# Computed formation energy and net spin moment per atom for crystals that contain hafnium

Here we compare 6 crystals that contain hafnium by their formation energy and net spin moment per atom. Every value comes from a PBEsol calculation in SIESTA.

| crystal | structure | formation energy (eV/atom) | net moment per atom (μB) |
|---|---|---|---|
| Hf2TiNbO8 | Pmmm | -3.2445 | 0.03 |
| HfTiMo2O8 | P2 | -2.5455 | 0.31 |
| Hf2Ti2N3 | R3m | -1.7974 | 0.05 |
| Zr2HfTiS8 | Pmm2 | -1.3184 | 0.02 |
| ZrHfAl2Fe2 | P-62m | -0.3774 | 0.00 |
| YHf3Mn3Ge6 | P6mm | -0.3017 | 0.43 |

Between Hf2TiNbO8, at -3.2445 eV/atom, and YHf3Mn3Ge6, at -0.3017 eV/atom, lie the formation energies of all the other crystals. The formation energy and the net spin moment per atom show no clear relation in this table.